For 10 crystals that contain platinum we now have maximum zone-centre phonon frequency without LO shift, elastic constant C11, elastic constant C12 and elastic constant C33, calculated at the EAM level in LAMMPS. They are all in the table.

```
crystal,structure,"max. phonon at Γ, no LO shift (cm⁻¹)",C11 (GPa),C12 (GPa),C33 (GPa)
Co4PdPt,R-3m,271.9,279.04,155.28,349.66
NiCuPt,P3m1,264.8,259.49,139.68,251.13
Fe2Co2NiPt,P4mm,292.6,237.04,192.63,245.97
CoNi6Pt,P4/mmm,308.3,252.82,167.82,242.38
Co2PdPt,P4/mmm,253.3,318.27,136.63,242.37
Au6PdPt,P4/mmm,141.5,199.14,163.31,198.46
Au8Pt,I4/mmm,114.2,207.97,128.89,191.48
Al2Cu4Pt,R3m,289.2,147.41,77.64,173.78
Fe12PdPt3,I4/mmm,265.0,240.34,74.31,162.71
Al3CuPt,P3m1,331.9,108.41,99.79,130.79
```

Fe2Co2NiPt comes out with the highest elastic constant C12, 192.63 GPa. The lowest elastic constant C12 belongs to Fe12PdPt3, at 74.31 GPa. On the whole, crystals with a higher elastic constant C33 also have a higher elastic constant C12, though not every pair follows this.

Compare Co4PdPt with Fe2Co2NiPt: elastic constant C33 is 349.66 GPa and 245.97 GPa, elastic constant C12 is 155.28 GPa and 192.63 GPa. So Co4PdPt has the higher elastic constant C33 but the lower elastic constant C12. NiCuPt and CoNi6Pt are another exception: NiCuPt has the higher elastic constant C33 (251.13 GPa against 242.38 GPa), yet its elastic constant C12 is lower than that of CoNi6Pt (139.68 GPa against 167.82 GPa). Mean elastic constant C12: 163.09 GPa for the 4 crystals that contain cobalt, 113.94 GPa for all others.